This table covers 7 crystals that contain zinc. Its columns hold the mean nearest-neighbour distance, band gap and density, which we obtain from r2SCAN+rVV10+SOC calculations in the unnamed plane-wave code. We obtain the mean atomic mass from the formula alone, not from the calculations.

\begin{tabular}{lrrrr}
\hline
crystal & mean nearest-neighbour distance (Å) & band gap (eV) & density (g/cm³) & mean atomic mass (u) \\
\hline
Zn4PbTe5 (R3m) & 2.6782 & 0.41 & 5.9 & 110.7 \\
ZnSnSe2 (P-6m2) & 2.5439 & 0.42 & 4.7 & 85.5 \\
Zn4PbSe5 (R3m) & 2.4864 & 0.58 & 5.8 & 86.4 \\
ZnPbS2 (P-6m2) & 2.4524 & 0.76 & 5.1 & 84.2 \\
ZnPbTeSe (R3m) & 2.6837 & 0.86 & 6.3 & 119.8 \\
ZnSnTe2 (P-6m2) & 2.7353 & 0.91 & 4.9 & 109.8 \\
Zn3Te2Se (I-4m2) & 2.5514 & 1.35 & 5.6 & 88.4 \\
\hline
\end{tabular}

Crystals with a higher density mostly have a higher mean atomic mass as well. The tendency fails for Zn4PbSe5 against ZnSnTe2: the density of Zn4PbSe5 is higher (5.8 g/cm³ versus 4.9 g/cm³), and still its mean atomic mass is lower (86.4 u versus 109.8 u).

We see that ZnSnTe2 is less dense than Zn4PbSe5 despite its heavier atoms. Each atom of ZnSnTe2 takes up 37.29 Å³, while each atom of Zn4PbSe5 takes up 24.93 Å³. Because density is mass per atom divided by volume per atom, the larger volume decides the outcome. We find the highest density for ZnPbTeSe, at 6.3 g/cm³, and the lowest density for ZnSnSe2, at 4.7 g/cm³.